## Table of elastic constant C33, Poisson's ratio and electron–phonon coupling constant for crystals of space group R-3m

We calculated the elastic constant C33, Poisson's ratio and electron–phonon coupling constant of 11 crystals of space group R-3m with PBEsol, using the unnamed code, and collected the results in the table below.

```json
[
  {"crystal": "AlAg", "C33 (GPa)": 206, "Poisson's ratio": 0.38, "electron–phonon coupling λ": 0.399},
  {"crystal": "Ta2Nb3", "C33 (GPa)": 263, "Poisson's ratio": 0.38, "electron–phonon coupling λ": 0.954},
  {"crystal": "CuAgSn", "C33 (GPa)": 126, "Poisson's ratio": 0.38, "electron–phonon coupling λ": 0.327},
  {"crystal": "Pd5Pt3", "C33 (GPa)": 352, "Poisson's ratio": 0.37, "electron–phonon coupling λ": 0.360},
  {"crystal": "Nb2Mo3", "C33 (GPa)": 332, "Poisson's ratio": 0.32, "electron–phonon coupling λ": 0.288},
  {"crystal": "Sc2GeS", "C33 (GPa)": 148, "Poisson's ratio": 0.30, "electron–phonon coupling λ": 0.258},
  {"crystal": "Hf2Al3Pd", "C33 (GPa)": 271, "Poisson's ratio": 0.25, "electron–phonon coupling λ": 0.346},
  {"crystal": "LaZrN2", "C33 (GPa)": 377, "Poisson's ratio": 0.24, "electron–phonon coupling λ": 0.452},
  {"crystal": "Ta2Al3Pt", "C33 (GPa)": 399, "Poisson's ratio": 0.24, "electron–phonon coupling λ": 0.249},
  {"crystal": "LaHfN2", "C33 (GPa)": 380, "Poisson's ratio": 0.24, "electron–phonon coupling λ": 0.435},
  {"crystal": "Ta2Al3Ni", "C33 (GPa)": 373, "Poisson's ratio": 0.22, "electron–phonon coupling λ": 0.237}
]
```

For the elastic constant C33, the range runs from 126 GPa for CuAgSn up to 399 GPa for Ta2Al3Pt. Broadly speaking, the crystals whose Poisson's ratio is higher are the ones whose elastic constant C33 is lower. One exception is Ta2Nb3 compared with Sc2GeS: Ta2Nb3 has the higher Poisson's ratio of the two (0.38 against 0.30), yet its elastic constant C33 is higher (263 GPa against 148 GPa).